Each row gives change in volume per atom and distance to the site's neighbours for one of 16 sodium-doped crystals. The numbers were calculated with SevenNet-0, using SevenNet 0.13.0.

| crystal | crystal structure | defect | change in volume (%) | mean distance to neighbours (Å) |
|---|---|---|---|---|
| GeO2 | P4_2/mnm | Na-doped, cell of 48 atoms | 3.33 | 2.15 |
| ZrO2 | P2_1/c | Na-doped, cell of 24 atoms | 2.80 | 2.42 |
| Mg2NbAlO6 | R3 | Na-doped, cell of 40 atoms | 2.08 | 2.31 |
| LiNbO3 | R3c | Na-doped, cell of 40 atoms | 2.00 | 2.34 |
| Li2TaNbO6 | R3 | Na-doped, cell of 40 atoms | 1.94 | 2.34 |
| LiAgCl2 | C2/m | Na-doped, cell of 32 atoms | 1.89 | 2.79 |
| Mg2AlAgS4 | I-42m | Na-doped, cell of 40 atoms | 1.02 | 2.65 |
| Mg2InSbN4 | Pmn2_1 | Na-doped, cell of 64 atoms | 0.95 | 2.34 |
| ZrHfCN | P3m1 | Na-doped, cell of 36 atoms | 0.73 | 2.45 |
| CaSi2 | R-3m | Na-doped, cell of 24 atoms | 0.19 | 3.10 |
| SrS | rock salt | Na-doped, cell of 32 atoms | −0.22 | 3.07 |
| CaCuO2 | P4/mmm | Na-doped, cell of 32 atoms | −0.30 | 2.60 |
| K2CaC2O6 | R-3m | Na-doped, cell of 44 atoms | −0.50 | 2.97 |
| Sn3Te2S | P-3m1 | Na-doped, cell of 24 atoms | −0.56 | 3.17 |
| Sr2HfRuO6 | I4/m | Na-doped, cell of 30 atoms | −0.94 | 2.88 |
| KPd2O3 | R-3m | Na-doped, cell of 48 atoms | −1.14 | 2.68 |

A larger distance to the site's neighbours mostly goes with a smaller change in volume per atom here. Na-doped CaSi2 and Na-doped KPd2O3 go against this tendency. Na-doped CaSi2 has the larger distance to the site's neighbours (3.10 Å against 2.68 Å), but its change in volume per atom is larger (0.19 % against −1.14 %). The comparison of Na-doped LiAgCl2 with Na-doped ZrHfCN gives one more exception. Here Na-doped LiAgCl2 has the larger distance to the site's neighbours of the two, at 2.79 Å compared with 2.45 Å. But Na-doped LiAgCl2 has a larger change in volume per atom, at 1.89 % compared with 0.73 % for Na-doped ZrHfCN. Of all entries, Na-doped GeO2 has the largest change in volume per atom, 3.33 %. Na-doped KPd2O3 has the smallest one, −1.14 %.